**Mean nearest-neighbour distance and formation energy computed for a set of crystals that contain titanium**

For 12 crystals that contain titanium, the mean nearest-neighbour distance and formation energy were calculated with WC in SIESTA 5.4.2 and are given in the table. The mean atomic mass is not a result of the calculations but follows from the formula.

```
crystal,structure,mean nearest-neighbour distance (Å),formation energy (eV/atom),mean atomic mass (u)
Zr2HfTiO8,C222,2.01,-3.478,44.73
BaTiO3,cubic perovskite,2.16,-3.386,46.64
Ti2O3,R-3c,2.00,-3.094,28.75
NaTi2O4,Pnma,2.04,-3.025,26.10
Ti2NbSnO8,Imm2,1.98,-2.676,36.28
TiWO4,Pmma,1.93,-2.515,49.28
HfTiCN,C2/m,2.16,-1.603,63.09
Zr2HfTiS8,C222,2.46,-1.491,55.44
TiRuSi,Pnma,2.48,-0.843,59.01
ZrTiGe2,Pmma,2.70,-0.586,71.09
Ti2Ru,antifluorite,2.58,-0.077,65.60
TiMo,CsCl type,2.72,-0.062,71.91
```

The values of mean nearest-neighbour distance span from 2.72 Å for TiMo down to 1.93 Å for TiWO4. Crystals with a larger mean nearest-neighbour distance tend to have a higher mean atomic mass. NaTi2O4 and TiWO4 are one exception to this tendency: NaTi2O4 has the larger mean nearest-neighbour distance (2.04 Å against 1.93 Å), yet its mean atomic mass is lower (26.10 u against 49.28 u). Calculations of this kind do not show whether all of these crystals can be made. Some of them exist only on paper.